For 7 crystals that contain titanium, the formation energy and mean nearest-neighbour distance were calculated in VASP at the PBEsol level and are listed below. The column for mean atomic mass follows from each formula and is not an output of the calculations.

\begin{tabular}{lrrrr}
\hline
crystal & structure & formation energy (eV/atom) & mean atomic mass (u) & mean nearest-neighbour distance (Å) \\
\hline
ZrTiCu2 & P4mm & -0.07 & 67 & 2.664 \\
TiMo3Ge8 & Pm & -0.27 & 76 & 2.586 \\
Ti3SnTe8 & P-4 & -0.41 & 107 & 2.714 \\
ScTiInC & P-6m2 & -0.65 & 55 & 2.396 \\
HfTi3WC5 & R3m & -0.76 & 57 & 2.172 \\
TiMo3CN3 & P3m1 & -0.83 & 49 & 2.145 \\
TiCdAg2O4 & P-3m1 & -1.21 & 55 & 2.031 \\
\hline
\end{tabular}

Formation energy and mean nearest-neighbour distance tend to rise together here, with some exceptions. Against the tendency, ZrTiCu2 shows a higher formation energy than Ti3SnTe8 (-0.07 eV/atom vs. -0.41 eV/atom), while its mean nearest-neighbour distance is smaller (2.664 Å vs. 2.714 Å). At the top of the mean nearest-neighbour distance range sits Ti3SnTe8 with 2.714 Å. At the bottom is TiCdAg2O4 with 2.031 Å.